**Summary of ionisation energy and electron affinity in films with (010) faces**

This table covers 8 films with (010) faces. Their ionisation energy and electron affinity were calculated in CP2K at the PBE+D3 level. Structural relaxation was done separately, with PBE.

```
crystal          crystal structure    film  ionisation energy (eV)  electron affinity (eV)
KSb(010)                    P2_1/c  10.6 Å                   3.135                    3.08
GaInAsP(010)                    Cm   6.2 Å                   5.410                    4.36
Cd3HgSe2S2(010)                 Cm  10.8 Å                   5.713                    4.52
Li4SiGeS6(010)                  Cm   5.9 Å                   5.822                    3.43
Ge2SnN4(010)                P2_1/m   8.1 Å                   5.856                    5.71
MgZn3O4(010)                  Amm2  11.9 Å                   5.908                    5.82
BaCa2F6(010)                  Immm  11.7 Å                   7.005                    1.88
SiO2(010)                   Pna2_1  10.7 Å                   8.131                    4.10
```

Within this set, ionisation energy and electron affinity appear unrelated. With almost equal ionisation energies, 5.822 eV for Li4SiGeS6(010) and 5.856 eV for Ge2SnN4(010), the two still differ clearly in electron affinity: 3.43 eV against 5.71 eV.